Worked example: the minimum direct gaps of crystals that contain tellurium

Here we look at 12 crystals that contain tellurium. Their minimum direct gaps, as listed below, are results of calculations with r2SCAN, performed in the unnamed code. Before these calculations were made, the structures were relaxed with PBEsol. Only the mean atomic mass is not a calculated quantity here, as it follows from the formula.

| crystal | structure | minimum direct gap (eV) | mean atomic mass (u) |
|---|---|---|---|
| Ga4Te3Se3 | Pm | 0.35 | 89.86 |
| CdTe | zinc blende | 1.27 | 120.00 |
| GeSn4Te2S3 | R3m | 0.16 | 89.88 |
| ZnBe2CdTe3Se | Cm | 2.12 | 82.20 |
| Mg2Zn3Te5 | R3m | 1.99 | 88.28 |
| SrZnTeO | Cmcm | 0.95 | 74.15 |
| Sr2PtTeO6 | I4/m | 0.17 | 59.39 |
| Cd5TeSeS3 | R3m | 0.28 | 86.48 |
| Pb5TeSeS3 | R3m | 0.61 | 133.88 |
| Pb4Te2SeS | P2/m | 0.73 | 149.38 |
| K2BiSbTe4 | C2/m | 1.64 | 114.92 |
| CdTe | P3_121 | 0.78 | 120.00 |

Among these crystals, the minimum direct gap is largest for ZnBe2CdTe3Se and smallest for GeSn4Te2S3, with values of 2.12 eV and 0.16 eV respectively. The mean atomic mass does not follow the minimum direct gap in any clear way here. Averaged over the 3 crystals that contain zinc, the minimum direct gap comes to 1.69 eV, compared with 0.67 eV for the others.